### Calculated mean nearest-neighbour distance and density of states near the Fermi level of crystals of space group P-6m2

This section reports mean nearest-neighbour distance and density of states near the Fermi level of 8 crystals of space group P-6m2, computed with r2SCAN in the unnamed plane-wave code. The mean atomic mass requires no calculation beyond the formula of each crystal.

```
crystal    mean nearest-neighbour distance (Å)  DOS within 0.2 eV of the Fermi level (states/eV per atom)  mean atomic mass (u)
TiNbAlC                                   2.32                                                       0.33                    45
MnFe3                                     2.39                                                       1.15                    56
NaIn2TlC2                                 2.52                                                       0.24                    80
In2Ni3Sn                                  2.61                                                       0.49                    87
AgAu2Pt                                   2.84                                                       0.34                   174
CaLiGa                                    2.93                                                       0.75                    39
Ca6InAg                                   3.47                                                       1.18                    58
CaY6Ag                                    3.48                                                       1.79                    85
```

The largest mean nearest-neighbour distance in the table belongs to CaY6Ag (3.48 Å), the smallest to TiNbAlC (2.32 Å). Crystals with a larger mean nearest-neighbour distance tend to have a higher density of states near the Fermi level as well, though not in every case. A counterexample is AgAu2Pt against MnFe3: its mean nearest-neighbour distance is larger (2.84 Å against 2.39 Å), but its density of states near the Fermi level of 0.34 states/eV per atom is lower than the 1.15 states/eV per atom of MnFe3.